Calculated defect formation energy, outward shift of the neighbours and maximum shift of a host atom of point defects in crystals that contain iron

This table holds defect formation energy, outward shift of the neighbours and maximum shift of a host atom for 8 point defects in crystals that contain iron. The calculations used PET-OMat-S as implemented in UPET.

| crystal | crystal structure | defect | defect formation energy (eV) | mean outward shift of neighbours (Å) | max. shift of a host atom (Å) |
|---|---|---|---|---|---|
| ZrFe2 | cubic Laves | Fe-on-Zr antisite, cell of 24 atoms | 0.1 | -0.039 | 0.141 |
| FeCo2MoP2 | P-62m | Co-on-Fe antisite, cell of 36 atoms | 0.1 | -0.006 | 0.022 |
| NaFeAs | P4/nmm | Na vacancy, cell of 23 atoms | 0.6 | -0.005 | 0.096 |
| Fe2CoNiB4 | Pm | Co vacancy, cell of 31 atoms | 1.8 | 0.002 | 0.066 |
| Y2Al4FeGe2 | I4/mmm | Ge-on-Al antisite, cell of 36 atoms | 0.3 | 0.005 | 0.057 |
| Fe6PdPt | P4/mmm | Pd-on-Fe antisite (site 2 of 2), cell of 32 atoms | -0.3 | 0.028 | 0.045 |
| LaFe4P12 | Im-3 | P vacancy, cell of 33 atoms | 3.3 | 0.115 | 0.282 |
| FeN | I-4m2 | Fe vacancy, +2.4% biaxial strain in the (001) plane, cell of 31 atoms | 1.8 | 0.283 | 0.283 |

Crystals with a higher defect formation energy mostly have a larger maximum shift of a host atom as well. Not all crystals follow this. The Co vacancy in Fe2CoNiB4 has a higher defect formation energy than the Fe-on-Zr antisite in ZrFe2, 1.8 eV against 0.1 eV. Its maximum shift of a host atom, 0.066 Å, is still smaller than the 0.141 Å of the Fe-on-Zr antisite in ZrFe2. The P vacancy in LaFe4P12 has the highest defect formation energy, at 3.3 eV. The Pd-on-Fe antisite in Fe6PdPt has the lowest defect formation energy, at -0.3 eV.